### The density, maximum atomic spin moment and Fermi velocity of crystals of space group P4/mmm

I ran PBEsol calculations in VASP for 14 crystals of space group P4/mmm, and the table gives the density, maximum atomic spin moment and Fermi velocity that came out of them.

| crystal | density (g/cm³) | max. spin moment of an atom (μB) | mean Fermi velocity (×10⁵ m/s) |
|---|---|---|---|
| Co3Ir | 13.49 | 1.7 | 2.9 |
| TiRuCN | 7.53 | 0.2 | 3.4 |
| Co2IrRu | 14.29 | 0.8 | 4.0 |
| Fe2NiRu | 9.77 | 2.2 | 2.3 |
| FeCo2Pt | 12.85 | 2.7 | 3.2 |
| CrWN2 | 11.70 | 2.3 | 4.5 |
| Co2AuSn | 12.84 | 0.6 | 2.0 |
| TaVFe2 | 11.44 | 0.2 | 2.7 |
| ScVZn2 | 5.99 | 1.3 | 2.0 |
| Co2NiPd | 10.17 | 1.7 | 2.8 |
| CoSi2 | 5.17 | 0.1 | 3.0 |
| LaMnAu2 | 12.19 | 3.9 | 4.4 |
| FeCoO2 | 6.51 | 3.7 | 1.4 |
| Zn2CrFe | 7.76 | 2.8 | 2.3 |

The largest maximum atomic spin moment in the table belongs to LaMnAu2, at 3.9 μB, and the smallest to CoSi2, at 0.1 μB. If I sort the crystals by density, the maximum atomic spin moments show no clear pattern along the list. I find almost the same density for FeCo2Pt and Co2AuSn, 12.85 g/cm³ against 12.84 g/cm³, while the maximum atomic spin moment differs clearly: 2.7 μB against 0.6 μB.